We calculated the formation energies of 16 crystals of three elements. The method was PBE+D3(BJ), and the program was GPAW. The results fill the table below. The mean atomic mass is not a calculated result. It follows directly from each formula.

| crystal | mean atomic mass (u) | formation energy (eV/atom) |
|---|---|---|
| Si2CO2 (I-4m2) | 20.0 | -1.5346 |
| B6SbN5 (Cm) | 21.4 | -0.6327 |
| TiSnS4 (C2/m) | 49.1 | -0.9106 |
| MgSn3O4 (Pmm2) | 55.6 | -1.5644 |
| ZnSnS3 (R3c) | 56.1 | -0.5545 |
| Nb4SeS7 (Cm) | 56.3 | -1.1411 |
| CeSO (P3m1) | 62.7 | -2.5690 |
| VBiC2 (R3m) | 71.0 | 0.9310 |
| SrGeAs2 (P3m1) | 77.5 | -0.1063 |
| Mo4Se7S (R3m) | 80.7 | -0.7245 |
| InAuO2 (P3m1) | 85.9 | -0.4216 |
| TaBiS4 (P-6m2) | 86.4 | -0.4972 |
| GaIn2Se4 (P3m1) | 87.9 | -0.4447 |
| TiZnSb2 (R3m) | 89.2 | 0.0230 |
| PtSeS (P1) | 102.0 | -0.4086 |
| In3SbAs2 (I-4m2) | 102.7 | -0.1221 |

At the top for formation energy stands VBiC2, with 0.9310 eV/atom. At the bottom stands CeSO, with -2.5690 eV/atom. As a rule, the mean atomic mass goes up with the formation energy. It is a tendency, not a law.

B6SbN5 and CeSO go against the trend. The formation energy is -0.6327 eV/atom for B6SbN5 and -2.5690 eV/atom for CeSO. But the mean atomic mass is 21.4 u for B6SbN5 and 62.7 u for CeSO, so it is lower for B6SbN5. Group the crystals by whether they contain oxygen. The 4 that do have a mean formation energy of -1.5224 eV/atom. The others have -0.3824 eV/atom. Similar formation energy does not mean similar mean atomic mass. Si2CO2 and MgSn3O4 show this, with a formation energy of -1.5346 eV/atom and -1.5644 eV/atom but a mean atomic mass of 20.0 u and 55.6 u.